# Mean nearest-neighbour distance, maximum zone-centre phonon frequency without LO shift and minimum optical phonon frequency of crystals of space group P2: Calculated Values

This table covers 9 crystals of space group P2. Their mean nearest-neighbour distance, maximum zone-centre phonon frequency without LO shift and minimum optical phonon frequency come from PET-OMat-S calculations run in UPET.

| crystal | mean nearest-neighbour distance (Å) | max. phonon at Γ, no LO shift (cm⁻¹) | min. optical phonon at Γ (cm⁻¹) |
|---|---|---|---|
| TiVO4 | 1.8126 | 959.4 | −25.5 |
| CdHgTeS | 2.6392 | 274.2 | 16.6 |
| HfMn3Fe3Ge6 | 2.5257 | 335.6 | 73.9 |
| MgCdMo2O8 | 1.8915 | 807.6 | 80.9 |
| Co3Ir4Ru | 2.6228 | 226.8 | 83.2 |
| MgCuMo2O8 | 1.8746 | 795.2 | 101.9 |
| HfV2WO8 | 1.9603 | 854.4 | 109.3 |
| HfTi2MoO8 | 1.9648 | 777.7 | 112.8 |
| MgZnTe2O8 | 1.9434 | 754.3 | 121.5 |

The mean nearest-neighbour distance ranges from 1.8126 Å for TiVO4 to 2.6392 Å for CdHgTeS. Crystals with a larger mean nearest-neighbour distance mostly have a lower maximum zone-centre phonon frequency without LO shift. The tendency fails for HfV2WO8 and MgCuMo2O8. Although HfV2WO8 has the larger mean nearest-neighbour distance, 1.9603 Å against 1.8746 Å, its maximum zone-centre phonon frequency without LO shift of 854.4 cm⁻¹ is higher than the 795.2 cm⁻¹ of MgCuMo2O8. Negative entries among the phonon frequencies correspond to imaginary modes. A structure with an imaginary frequency is not stable in its present form.